For 12 point defects in crystals that contain palladium, the table gives the outward shift of the neighbours, defect formation energy and maximum shift of a host atom as calculated with PBE in VASP.

```
crystal,crystal structure,defect,mean outward shift of neighbours (Å),defect formation energy (eV),max. shift of a host atom (Å)
NaPd3O4,Pm-3n,"Pd-on-Na antisite, cell of 32 atoms",-0.13,4.1,0.13
Au2PdPt,P2/m,"Au vacancy (next to 6 Au, 2 Pd and 4 Pt), cell of 31 atoms",-0.06,0.9,0.09
ZnPd2,Pnma,"Pd vacancy (site 1 of 2), cell of 23 atoms",-0.04,1.3,0.19
PdPt,P4/mmm,"Pt vacancy, cell of 31 atoms",-0.04,1.2,0.07
Pd2Pt,P-3m1,"Pt vacancy, cell of 23 atoms",-0.04,1.0,0.08
MgPd3,I4/mmm,"Pd vacancy (site 2 of 3), cell of 31 atoms",-0.03,1.3,0.06
HfPdSi,Pnma,"Pd-on-Hf antisite, cell of 24 atoms",-0.02,1.9,0.08
LiPd2Sn,Heusler,"Sn-on-Li antisite, cell of 32 atoms",-0.01,1.4,0.10
PdPtSi2,Pmn2_1,"Si vacancy (site 2 of 2), cell of 31 atoms",0.00,0.8,0.13
PdSi,Pnma,"Si vacancy, cell of 31 atoms",0.01,-0.3,0.10
PdPt2IrSi4,Pm,"Si vacancy (site 1 of 4), cell of 31 atoms",0.01,1.5,0.11
CoPdO2,R-3m,"Co vacancy, cell of 27 atoms",0.11,2.9,0.11
```

Knowing the maximum shift of a host atom of a crystal in this table tells us little about its defect formation energy. The Pd-on-Na antisite in NaPd3O4 has the highest defect formation energy in the table, 4.1 eV, and the Si vacancy in PdSi has the lowest defect formation energy, -0.3 eV.

The defect energies assume neutral defects and atoms exchanged with the pure elements.